**Calculated net spin moment per atom and mean nearest-neighbour distance of films that contain chromium**

The table below gives the net spin moment per atom and mean nearest-neighbour distance of 9 films that contain chromium, as calculated with r2SCAN in VASP 6.6.1.

```
crystal        crystal structure    film  net moment per atom (μB)  mean nearest-neighbour distance (Å)
Sr2CrO4(001)              I4/mmm  18.8 Å                     0.286                               2.1040
HfTiCrN3(010)               Imm2   6.5 Å                     0.445                               2.0995
NbCrO4(100)                I-4m2   7.7 Å                     0.500                               1.9012
Nb2CrCN2(010)               Imm2   8.6 Å                     0.511                               2.0788
CrSi2(0001)               P6_222   4.2 Å                     0.667                               2.4453
KCrS2(11-20)                R-3m   3.6 Å                     0.750                               2.5156
NaCrS2(11-20)               R-3m   3.5 Å                     0.750                               2.3971
CrCuS2(11-20)                R3m   6.9 Å                     0.750                               2.2470
CsCrCl3(100)                C2/m  12.4 Å                     0.800                               2.6312
```

The net spin moment per atom and the mean nearest-neighbour distance broadly rise together: the crystals with a larger net spin moment per atom mostly have a larger mean nearest-neighbour distance. Against this tendency, NbCrO4(100) has a larger net spin moment per atom than Sr2CrO4(001) (0.500 μB against 0.286 μB) and still a smaller mean nearest-neighbour distance (1.9012 Å against 2.1040 Å).